Crystals of space group R-3: mean nearest-neighbour distance and band gap

Below are 15 crystals of space group R-3. The columns give their mean nearest-neighbour distance and band gap. These values come from LDA calculations in CP2K. Mean atomic mass is taken from the formula. It is not part of the computed results.

\begin{tabular}{lrrr}
\hline
crystal & mean nearest-neighbour distance (Å) & mean atomic mass (u) & band gap (eV) \\
\hline
Ge & 2.44 & 73 & 0.00 \\
LaI3 & 3.13 & 130 & 2.66 \\
NaY2FeO6 & 1.93 & 35 & 0.76 \\
Sc2O3 & 2.03 & 28 & 4.13 \\
C & 1.49 & 12 & 3.61 \\
YI3 & 2.97 & 117 & 2.45 \\
NaBiO3 & 2.14 & 56 & 1.20 \\
ZnCd3Se8 & 2.49 & 86 & 0.43 \\
NaLa2FeO6 & 1.97 & 45 & 0.76 \\
MgGeSe3 & 2.55 & 67 & 0.00 \\
CdSnO3 & 2.06 & 56 & 1.13 \\
AlGaO3 & 1.87 & 29 & 4.17 \\
La2TiZnO6 & 2.03 & 49 & 3.02 \\
Mo6SbS8 & 2.40 & 64 & 0.00 \\
NaSc2FeO6 & 1.91 & 26 & 0.91 \\
\hline
\end{tabular}

The mean atomic mass mostly grows with the mean nearest-neighbour distance. A few crystals may break this pattern. Compare Sc2O3 with NaY2FeO6. The mean nearest-neighbour distance is larger for Sc2O3, at 2.03 Å against 1.93 Å. The mean atomic mass of Sc2O3, 28 u, is nevertheless lower than that of NaY2FeO6, 35 u. The mean nearest-neighbour distance ranges from 1.49 Å to 3.13 Å. The low end is C. The high end is LaI3. Only one element differs along NaSc2FeO6 1.91 Å, NaY2FeO6 1.93 Å, NaLa2FeO6 1.97 Å. It moves down the periodic table within its group. The mean nearest-neighbour distance goes up each time.